# Effective electron mass and lattice parameter a for a set of crystals of space group Pm-3m

The table below lists the effective electron mass and lattice parameter a of 8 crystals of space group Pm-3m. All values were calculated with LDA in Quantum ESPRESSO 7.5.

| crystal | electron mass (mₑ) | a (Å) |
|---|---|---|
| Li4H3I | 0.62 | 4.9163 |
| Ca4SeO3 | 0.45 | 5.0814 |
| BaCd3F8 | 0.41 | 5.5055 |
| Ca4Se3O | 0.36 | 5.6023 |
| Sr4TeS3 | 0.36 | 6.0873 |
| Li4I3Br | 0.32 | 5.7006 |
| Ba3PbSe4 | 0.18 | 6.3936 |
| Sr3SnTe4 | 0.10 | 6.4702 |

The effective electron mass and the lattice parameter a tend to move in opposite directions here: a larger effective electron mass usually comes with a smaller lattice parameter a. Sr4TeS3 and Li4I3Br go against this trend. Sr4TeS3 has the larger effective electron mass of the two (0.36 mₑ against 0.32 mₑ), yet its lattice parameter a (6.0873 Å) is larger than that of Li4I3Br (5.7006 Å).